We report density of states near the Fermi level, net spin moment per atom and degree of spin polarisation near the Fermi level of 6 crystals that contain platinum, all computed with TPSS using Quantum ESPRESSO. All crystal structures had been relaxed with PBEsol prior to these calculations.

```
crystal    structure  DOS within 0.2 eV of the Fermi level (states/eV per atom)  net moment per atom (μB)  degree of spin polarisation (%)
FePt          P4/mmm                                                        0.6                       1.7                            42.43
Fe5Ni2Pt3     P4/mmm                                                        0.6                       1.7                            50.62
FeCoNiPt        Pmmm                                                        0.6                       1.4                            41.16
Fe3PtB2         Fmm2                                                        0.5                       1.2                            30.63
CoNiCuPt        Pmmm                                                        0.9                       0.8                            63.40
Ni2Pt          P-3m1                                                        1.5                       0.6                            75.04
```

Ni2Pt has the highest density of states near the Fermi level (1.5 states/eV per atom), Fe3PtB2 the lowest (0.5 states/eV per atom). Density of states near the Fermi level and degree of spin polarisation near the Fermi level tend to increase together across the table.